Calculated density, shear modulus and longitudinal speed of sound of crystals of space group Amm2 that contain platinum

For 15 crystals of space group Amm2 that contain platinum, the table reports density, shear modulus and longitudinal speed of sound as obtained from calculations with PET-OMat-S. These calculations were carried out in UPET. The column of mean atomic masses is derived from the formulas, not from the calculations.

| crystal | mean atomic mass (u) | density (g/cm³) | shear modulus (GPa) | longitudinal speed of sound (km/s) |
|---|---|---|---|---|
| Ti3Co2PtSi2Ge | 65.04 | 7.734 | 82.15 | 6.03 |
| Al5CoNi2PtRu | 60.74 | 7.861 | 71.05 | 5.82 |
| Al3NiCuPt | 66.38 | 8.237 | 50.54 | 5.15 |
| Fe6CoPt | 73.64 | 9.899 | 76.06 | 5.22 |
| Fe4NiCu2Pt | 75.53 | 10.219 | 65.93 | 4.96 |
| Pd5PtSi3 | 90.16 | 10.306 | 53.52 | 4.92 |
| Pd5PtSi2Ge | 95.11 | 10.560 | 44.76 | 4.57 |
| Al5CoPt3Ru | 88.02 | 10.560 | 59.86 | 4.98 |
| Pd5PtGe3 | 105.01 | 11.209 | 36.31 | 4.22 |
| NiPd3Pt2Si3 | 94.71 | 11.225 | 31.18 | 4.40 |
| Co2Ni2Pd3Pt | 93.70 | 11.740 | 80.17 | 4.77 |
| Pd4Pt2Ge3 | 114.86 | 12.172 | 35.48 | 4.12 |
| Pd2Pt3RuSi3 | 109.27 | 12.359 | 64.84 | 4.76 |
| Ni2Pt4SiGe2 | 119.01 | 13.623 | 46.50 | 4.15 |
| Co2Ni2PdPt3 | 115.86 | 14.429 | 89.69 | 4.53 |

In most cases, a higher longitudinal speed of sound goes with a lower mean atomic mass. Pd2Pt3RuSi3 runs against this tendency when compared with NiPd3Pt2Si3. Its longitudinal speed of sound is higher, with 4.76 km/s as opposed to 4.40 km/s. Its mean atomic mass, however, is higher, with 109.27 u as opposed to 94.71 u. A further exception is Co2Ni2PdPt3, which has a higher longitudinal speed of sound than Pd5PtGe3 (4.53 km/s against 4.22 km/s). Its mean atomic mass, however, is higher, at 115.86 u against 105.01 u. The 8 crystals that contain palladium have a mean longitudinal speed of sound of 4.54 km/s. The remaining crystals average 5.19 km/s. Ti3Co2PtSi2Ge shows the highest longitudinal speed of sound in the table, with 6.03 km/s. Pd4Pt2Ge3 lies at the other end, with 4.12 km/s.